For 7 crystals that contain osmium, we calculated the density and mean nearest-neighbour distance with r2SCAN in VASP, and the results are gathered in the table below. The mean atomic mass is simply worked out from the formula, so it is not a result of the calculations.

| crystal | structure | density (g/cm³) | mean atomic mass (u) | mean nearest-neighbour distance (Å) |
|---|---|---|---|---|
| Os2As2O7 | Fd-3m | 8.647 | 58.4 | 2.015 |
| Cd2Os2O7 | Fd-3m | 8.958 | 65.2 | 2.010 |
| KOs2S6 | Fd-3m | 4.754 | 68.0 | 2.459 |
| Ba2TaOsO6 | P4/mmm | 9.133 | 74.2 | 2.163 |
| OsSe2 | rutile | 9.431 | 116.1 | 2.448 |
| Os2Ge3 | P-4c2 | 12.800 | 119.7 | 2.429 |
| Ta4RuOs3 | C2 | 18.026 | 174.4 | 2.695 |

Crystals with a larger mean nearest-neighbour distance mostly have a higher mean atomic mass as well, although this is a tendency rather than a strict rule. An exception appears with KOs2S6 and Os2Ge3. The mean atomic mass of KOs2S6 is lower (68.0 u, against 119.7 u for Os2Ge3), even though KOs2S6 has the larger mean nearest-neighbour distance (2.459 Å, against 2.429 Å).

KOs2S6 and OsSe2 have nearly the same mean nearest-neighbour distance (2.459 Å and 2.448 Å), yet their values of mean atomic mass differ clearly: 68.0 u against 116.1 u. The mean nearest-neighbour distance ranges from 2.010 Å for Cd2Os2O7 up to 2.695 Å for Ta4RuOs3.